The density of states near the Fermi level, volume per atom and density shown below were computed for 9 crystals of space group P4/mmm that contain sulfur using r2SCAN in the unnamed plane-wave code.

```
crystal,DOS within 0.2 eV of the Fermi level (states/eV per atom),volume per atom (Å³),density (g/cm³)
Cd3SnTe2S2,0.137,25.48,6.316
Hg3SnTe2S2,0.352,25.76,8.379
MgZn3Sb2S,0.319,23.97,4.910
La2NiSiS6,0.247,19.25,4.806
ZnHgTeS,0.303,22.81,7.747
CdHgTeS,0.210,24.64,7.965
MgZn3P2S,0.323,18.65,4.001
Na4Mg2CS2,0.372,20.34,1.966
Hg2TeS,0.437,24.86,9.366
```

At one end of the range stands Hg3SnTe2S2, with a volume per atom of 25.76 Å³, and at the other MgZn3P2S, with 18.65 Å³. In most cases, a crystal with a higher density than another also has a larger volume per atom. An example of an exception is provided by CdHgTeS and Cd3SnTe2S2. The density is higher for CdHgTeS (7.965 g/cm³) than for Cd3SnTe2S2 (6.316 g/cm³), but the volume per atom is smaller for CdHgTeS, at 24.64 Å³ against 25.48 Å³. Density can be written as the mean atomic mass divided by the volume per atom. Expressing these in u and Å³ respectively, one multiplies by 1.6605 to obtain g/cm³. The mean volume per atom is 24.71 Å³ among the 5 crystals that contain tellurium and 20.55 Å³ among the remaining ones.